The table below lists the interlayer binding energy, layer spacing and mean nearest-neighbour distance of 12 sheets that contain selenium. All values were calculated with PET-MAD-S 1.6+D3(BJ) in UPET.

| crystal | form | binding energy of the two layers (J/m²) | layer spacing (Å) | mean nearest-neighbour distance (Å) |
|---|---|---|---|---|
| WSe2 | turned 180°, Se over a hollow | 0.45 | 6.52 | 2.5290 |
| WTeSe | turned 180°, Te over a hollow | 0.43 | 6.84 | 2.6028 |
| GaSbSe2S | parallel, Se over Se | 0.38 | 9.14 | 2.6207 |
| HfSeS | parallel, S over S | 0.33 | 6.01 | 2.5841 |
| GaInSe2 | turned 180°, Se over Ga | 0.29 | 8.25 | 2.5579 |
| Ga2TeSe | turned 180°, Se over Ga | 0.29 | 8.23 | 2.4980 |
| ZrSeS | parallel, S over Se | 0.23 | 6.54 | 2.6079 |
| SbAsTeSe2 | parallel, Se over Se | 0.20 | 10.49 | 2.7706 |
| BiSbTeSe2 | parallel, Se over Se | 0.18 | 10.82 | 2.8908 |
| SnSe2 | parallel, Se over Se | 0.17 | 7.01 | 2.7102 |
| SnSeS | turned 180°, Se over S | 0.16 | 6.82 | 2.6273 |
| InSe | turned 180°, Se over Se | 0.16 | 9.19 | 2.6436 |

Crystals with a higher interlayer binding energy mostly have a smaller mean nearest-neighbour distance, though this is a tendency and not a strict rule. Compare WTeSe with Ga2TeSe. Although WTeSe has the higher interlayer binding energy (0.43 J/m² versus 0.29 J/m²), its mean nearest-neighbour distance of 2.6028 Å is larger than the 2.4980 Å of Ga2TeSe.

SbAsTeSe2 and SnSeS do not follow the tendency either. Although the interlayer binding energy of SbAsTeSe2 is higher (0.20 J/m² versus 0.16 J/m²), SbAsTeSe2 has a mean nearest-neighbour distance that is larger than that of SnSeS, 2.7706 Å versus 2.6273 Å. BiSbTeSe2 has the largest mean nearest-neighbour distance in the table (2.8908 Å), and Ga2TeSe the smallest (2.4980 Å).